Here are 9 crystals of space group P-3m1 with their shear modulus and longitudinal speed of sound. The values come from PBEsol calculations run in SIESTA. Mean atomic mass comes from the formula alone, not from the calculations.

| crystal | shear modulus (GPa) | longitudinal speed of sound (km/s) | mean atomic mass (u) |
|---|---|---|---|
| Mg3P2 | 31.92 | 6.8 | 27.0 |
| Sc2InN3 | 126.02 | 7.9 | 41.1 |
| CaMg2As2 | 37.94 | 5.5 | 47.7 |
| Cd2SnS3 | 32.88 | 4.6 | 73.3 |
| SrAg2S2 | 28.82 | 4.3 | 73.5 |
| SnP | 19.12 | 4.0 | 74.8 |
| HfMoN2 | 205.75 | 7.1 | 75.6 |
| Cd2SnSe3 | 30.77 | 4.0 | 96.7 |
| SnPb2Se3 | 31.28 | 3.6 | 128.3 |

The highest shear modulus belongs to HfMoN2 (205.75 GPa), the lowest to SnP (19.12 GPa). Longitudinal speed of sound and shear modulus tend to move together here. The crystals with a higher longitudinal speed of sound mostly show a higher shear modulus. This does not hold for SrAg2S2 and SnPb2Se3, though: the longitudinal speed of sound of SrAg2S2 is higher (4.3 km/s compared with 3.6 km/s), yet its shear modulus is lower than that of SnPb2Se3 (28.82 GPa compared with 31.28 GPa). 4 of the crystals contain tin. Their shear modulus averages 28.51 GPa, while the others come to 86.09 GPa.